# Formation energy and volume per atom for a set of crystals that contain germanium

Listed: formation energy and volume per atom of 13 crystals that contain germanium, computed with PBE in VASP.

```json
[
  {"crystal": "GeSn2Pb2", "structure": "R3m", "formation energy (eV/atom)": 0.16, "volume per atom (Å³)": 36.9},
  {"crystal": "GeTe4C", "structure": "C2", "formation energy (eV/atom)": 0.52, "volume per atom (Å³)": 35.6},
  {"crystal": "HgGeBiAs", "structure": "R3m", "formation energy (eV/atom)": 0.22, "volume per atom (Å³)": 31.7},
  {"crystal": "Si2Ge3Sn", "structure": "Imm2", "formation energy (eV/atom)": 0.05, "volume per atom (Å³)": 24.5},
  {"crystal": "Si4Ge3C", "structure": "Pm", "formation energy (eV/atom)": 0.29, "volume per atom (Å³)": 18.8},
  {"crystal": "Si2GeSnO8", "structure": "C2", "formation energy (eV/atom)": -2.12, "volume per atom (Å³)": 16.2},
  {"crystal": "HfTi3Si2Ge2", "structure": "Fmmm", "formation energy (eV/atom)": -0.46, "volume per atom (Å³)": 16.2},
  {"crystal": "W2MoGe6", "structure": "C222", "formation energy (eV/atom)": 0.07, "volume per atom (Å³)": 15.5},
  {"crystal": "Ir8Si7Ge", "structure": "R3", "formation energy (eV/atom)": -0.52, "volume per atom (Å³)": 13.7},
  {"crystal": "GeSnBi2O7", "structure": "Imma", "formation energy (eV/atom)": -1.45, "volume per atom (Å³)": 13.2},
  {"crystal": "Co3WSi3Ge", "structure": "R3", "formation energy (eV/atom)": -0.28, "volume per atom (Å³)": 12.5},
  {"crystal": "Fe2SiGe", "structure": "P2_1", "formation energy (eV/atom)": -0.27, "volume per atom (Å³)": 11.9},
  {"crystal": "Si5GeN8", "structure": "R-3m", "formation energy (eV/atom)": -0.74, "volume per atom (Å³)": 8.7}
]
```

- Where the volume per atom is larger, the formation energy is usually higher as well.
- Against this trend, the formation energy of Si2GeSnO8 (-2.12 eV/atom) is lower than that of Fe2SiGe (-0.27 eV/atom), even though the volume per atom of Si2GeSnO8 (16.2 Å³) is larger than that of Fe2SiGe (11.9 Å³).
- The volume per atom ranges from 8.7 Å³ for Si5GeN8 to 36.9 Å³ for GeSn2Pb2.
- The 8 crystals that contain silicon have a mean volume per atom of 15.3 Å³, the others a mean of 26.6 Å³.